### Calculated density and minimum direct gap across crystals of space group P2/m

Calculations with optB88-vdW in SIESTA supply the density and minimum direct gap of the 13 crystals of space group P2/m gathered in the following table.

| crystal | density (g/cm³) | minimum direct gap (eV) |
|---|---|---|
| BaSrP4O12 | 4.261 | 5.116 |
| CaMgCd2Cl8 | 3.171 | 3.740 |
| TiSi3O8 | 4.139 | 1.219 |
| ZrHfS4 | 4.874 | 0.963 |
| ZnGaS2Cl | 3.713 | 0.949 |
| PtSnS4 | 5.831 | 0.922 |
| GaCdS2Cl | 3.965 | 0.750 |
| TaBiBr8 | 5.372 | 0.656 |
| ZrSeS | 4.633 | 0.644 |
| Cd4SiSnO8 | 6.975 | 0.570 |
| Y6ScInN8 | 5.903 | 0.531 |
| TaSbBr8 | 4.999 | 0.489 |
| Pb4TeSeS2 | 7.585 | 0.454 |

- Across the table, the minimum direct gap is largest for BaSrP4O12 (5.116 eV) and smallest for Pb4TeSeS2 (0.454 eV).
- In general, a larger minimum direct gap goes with a lower density, though not in every case.
- An exception appears with BaSrP4O12 and ZnGaS2Cl. Although BaSrP4O12 has the larger minimum direct gap (5.116 eV against 0.949 eV), its density of 4.261 g/cm³ is higher than the 3.713 g/cm³ of ZnGaS2Cl.
- Averaged over the 3 crystals that contain oxygen, the minimum direct gap comes to 2.302 eV, while the others average 1.010 eV.